**Crystals that contain niobium, bulk modulus, density of states near the Fermi level and shear modulus from calculation**

Table contents: bulk modulus, density of states near the Fermi level and shear modulus of 17 crystals that contain niobium, from LDA calculations performed with VASP.

```
crystal,structure,bulk modulus (GPa),DOS within 0.2 eV of the Fermi level (states/eV per atom),shear modulus (GPa)
SrNbSeO2,P4/mmm,134.85,0.306,59.63
NbB2,P6/mmm,314.42,0.327,229.42
Nb2Cr2CN,P4mm,314.80,0.399,177.56
TiNbC2,P-6m2,241.77,0.289,80.88
TaNbN2,Pmm2,366.74,0.076,249.65
NbGe,rock salt,164.51,0.723,61.71
TaNbC2,P4/mmm,361.85,0.329,256.24
NbN,WC type,353.84,0.123,236.05
SrNbTeO2,P4/mmm,112.18,0.404,44.37
NbAlRu2,P4/mmm,252.03,0.308,119.95
TaNb2CN2,Immm,344.07,0.419,164.56
NbWO4,Cmmm,296.10,0.462,126.35
K2TaNbSe6,P4/mmm,75.86,0.441,31.92
NbNiWMo,F-43m,263.56,1.222,43.94
HfNbN2,P-6m2,327.28,0.328,187.30
NbSiC2,P6_3mc,211.82,0.409,95.28
NbV,CsCl type,197.85,1.771,13.85
```

A higher bulk modulus is mostly accompanied by a higher shear modulus. Compared with NbB2, TaNb2CN2 has a higher bulk modulus (344.07 GPa against 314.42 GPa), while its shear modulus is lower (164.56 GPa against 229.42 GPa).

The tendency is also broken by NbNiWMo relative to NbGe: bulk modulus of 263.56 GPa against 164.51 GPa, but shear modulus of 43.94 GPa against 61.71 GPa, so the shear modulus of NbNiWMo is lower despite its higher bulk modulus. The 5 crystals that contain nitrogen have a mean shear modulus of 203.02 GPa, against 96.96 GPa for the remainder.